In this section I turn to 6 crystals of two elements. Their Young's modulus, volume per atom and transverse speed of sound, as listed below, come from calculations with PBEsol that I carried out in SIESTA.

```
crystal	structure	Young's modulus (GPa)	volume per atom (Å³)	transverse speed of sound (km/s)
MgPb	R-3m	40.53	26.11	1.4
WSe3	P-1	81.30	22.29	2.0
GeS2	I-42d	35.16	23.47	2.1
Ge3Sn5	P-43m	69.27	30.72	2.2
MnPd3	Cu3Au type	180.87	14.29	2.5
AgMo3	Cu3Au type	249.47	15.43	3.0
```

There is a tendency, though not a strict one, for the volume per atom to decrease as the Young's modulus increases. Consider Ge3Sn5 and GeS2. The Young's modulus is 69.27 GPa for Ge3Sn5 and 35.16 GPa for GeS2, so Ge3Sn5 has the higher Young's modulus. Its volume per atom, however, is larger: 30.72 Å³, as against 23.47 Å³. Of the crystals in the table, Ge3Sn5 has the largest volume per atom, 30.72 Å³, and MnPd3 the smallest, 14.29 Å³.